Crystals that contain aluminium, calculated maximum zone-centre phonon frequency without LO shift, c-axis phonon-limited hole mobility at 300 K and lattice thermal conductivity at 300 K

Calculated maximum zone-centre phonon frequency without LO shift, c-axis phonon-limited hole mobility at 300 K and lattice thermal conductivity at 300 K for 8 crystals that contain aluminium. Method r2SCAN, program VASP 6.6.1. For the mobility, the bands were fitted to HSE06 in VASP, and the electron–phonon couplings come from a GGA in Quantum ESPRESSO.

<table>
<tr><th>crystal</th><th>structure</th><th>max. phonon at Γ, no LO shift (cm⁻¹)</th><th>c-axis phonon-limited hole mobility at 300 K (cm²/(V s))</th><th>lattice thermal conductivity at 300 K (W/(m K))</th></tr>
<tr><td>AlAs</td><td>P4_2/mnm</td><td>379</td><td>95</td><td>34.03</td></tr>
<tr><td>AlInAsP</td><td>R3m</td><td>419</td><td>95</td><td>38.66</td></tr>
<tr><td>AlP</td><td>P4_2/mnm</td><td>468</td><td>65</td><td>53.66</td></tr>
<tr><td>AlIn2As3</td><td>P3m1</td><td>358</td><td>117</td><td>19.49</td></tr>
<tr><td>AlN</td><td>P4_2/mnm</td><td>835</td><td>35</td><td>247.49</td></tr>
<tr><td>Al2CO</td><td>I-42d</td><td>830</td><td>33</td><td>42.38</td></tr>
<tr><td>AlN</td><td>wurtzite</td><td>742</td><td>163</td><td>336.11</td></tr>
<tr><td>AlIn2Sb3</td><td>P3m1</td><td>314</td><td>328</td><td>13.67</td></tr>
</table>

Crystals with a higher maximum zone-centre phonon frequency without LO shift mostly have a lower c-axis phonon-limited hole mobility at 300 K. Counterexample: maximum zone-centre phonon frequency without LO shift of AlN (wurtzite) is higher than that of AlAs (742 cm⁻¹, 379 cm⁻¹), yet the c-axis phonon-limited hole mobility at 300 K of AlN (wurtzite) is higher (163 cm²/(V s), 95 cm²/(V s)). The 3 crystals that contain indium average 180 cm²/(V s) in c-axis phonon-limited hole mobility at 300 K. The others average 78 cm²/(V s). AlIn2Sb3 has the highest c-axis phonon-limited hole mobility at 300 K in the table, 328 cm²/(V s). Al2CO has the lowest, 33 cm²/(V s).